## Density and formation energy in crystals that contain carbon, calculated values

The density and formation energy shown for these 12 crystals that contain carbon come from optB88-vdW calculations run in SIESTA 5.4.2.

```
crystal,structure,density (g/cm³),formation energy (eV/atom)
Ta3WC4,Pm-3m,14.5,-0.518
HfNbW4C6,P3m1,13.5,-0.201
Ta5MoC6,C2/m,13.3,-0.611
HfTa4NbC6,P3m1,12.9,-0.810
HfC,P3m1,10.9,0.255
Hf3Nb3C2N4,C2/m,10.7,-1.527
Zr2Hf2C3N,R-3m,9.6,-1.393
Nb6CN2,P312,8.0,-0.992
Nb6C2N,P312,7.9,-0.782
Ti2NiCN2,P3m1,5.3,-1.083
Si3Ge4SnPbC,Cm,5.2,0.323
Se2C,P4_2/mnm,3.1,0.736
```

Sorting the table by formation energy leaves the density without a clear pattern. The density ranges from 3.1 g/cm³ for Se2C to 14.5 g/cm³ for Ta3WC4.

Calculations of this kind do not show whether all of these crystals can be made, and some exist only on paper.